### Table of crystals of space group P3m1 with their elastic constant C33 and Young's modulus

The following table collects calculated elastic constant C33 and Young's modulus for 10 crystals of space group P3m1. We obtain them with PET-OMat-S in UPET 0.3.1.

| crystal | C33 (GPa) | Young's modulus (GPa) |
|---|---|---|
| Al4In2AsP5 | 146 | 99 |
| In2Co2Au | 216 | 102 |
| Si5C | 247 | 152 |
| AlIn2N3 | 291 | 170 |
| Mn2Co5Pt3 | 324 | 180 |
| Si2C | 325 | 188 |
| Ti2Fe8WMo | 269 | 197 |
| AgRhRu2 | 320 | 240 |
| Co3Ni2Ru | 340 | 250 |
| ZrHfMo4N6 | 637 | 440 |

Crystals with a higher elastic constant C33 mostly have a higher Young's modulus as well. Compare Mn2Co5Pt3 with Ti2Fe8WMo: the elastic constant C33 is 324 GPa for Mn2Co5Pt3 and 269 GPa for Ti2Fe8WMo, while the Young's modulus is 180 GPa and 197 GPa. So the crystal with the higher elastic constant C33 here has the lower Young's modulus. Crystals that contain indium, 3 in this table, reach a mean Young's modulus of 124 GPa, while the others average 235 GPa.